We calculated the mean nearest-neighbour distance and formation energy of 19 crystals that contain yttrium using PBEsol as implemented in VASP. The table below collects the values.

```
crystal        structure  mean nearest-neighbour distance (Å)  formation energy (eV/atom)
YScTi2O7              C2                                1.887                       -3.41
LaYO3              P-3m1                                2.333                       -3.56
Y2Sc2AlGaN6           C2                                2.172                       -1.43
YSbSe3                Cc                                2.693                       -0.97
YGa5N6             P-3m1                                2.155                       -0.38
YAlO3                R32                                2.007                       -3.22
LaYRu4Si4           Cmmm                                2.530                       -0.91
YAg2Sn           Heusler                                2.991                       -0.42
YSc4AlN6              Cm                                2.164                       -1.83
BaYMnCuO5           P4mm                                2.054                       -2.32
YSc3Ga3In2Sb9       P31m                                2.879                       -0.31
Y4CuIr3            Im-3m                                2.937                       -0.66
YScO3               Pnma                                2.109                       -3.67
YAuSb2            P4/nmm                                2.983                       -0.70
Y4AlN5              R-3m                                2.342                       -1.66
YScAg6              R-3m                                2.834                       -0.21
Lu2YBiO6          P4/mmm                                2.233                       -2.54
Y2Al3GaIn2O12         R3                                1.987                       -2.64
Y2Sc2AlInP6         P2/m                                2.671                       -1.00
```

No crystal in the table exceeded the formation energy of YScAg6, which came to -0.21 eV/atom, and none fell below the -3.67 eV/atom of YScO3. Where the mean nearest-neighbour distance was larger, the formation energy was usually higher too.

One exception was Y2Sc2AlInP6 compared with YGa5N6. Its mean nearest-neighbour distance was larger, at 2.671 Å versus 2.155 Å, but its formation energy, at -1.00 eV/atom, was lower than the -0.38 eV/atom of YGa5N6. The comparison of LaYO3 with BaYMnCuO5 turned up a further case. The mean nearest-neighbour distance of LaYO3 was larger (2.333 Å versus 2.054 Å), and yet the formation energy of LaYO3 was lower (-3.56 eV/atom versus -2.32 eV/atom). LaYO3 and Y4AlN5 matched closely in mean nearest-neighbour distance, with 2.333 Å and 2.342 Å, while their formation energies of -3.56 eV/atom and -1.66 eV/atom were clearly apart.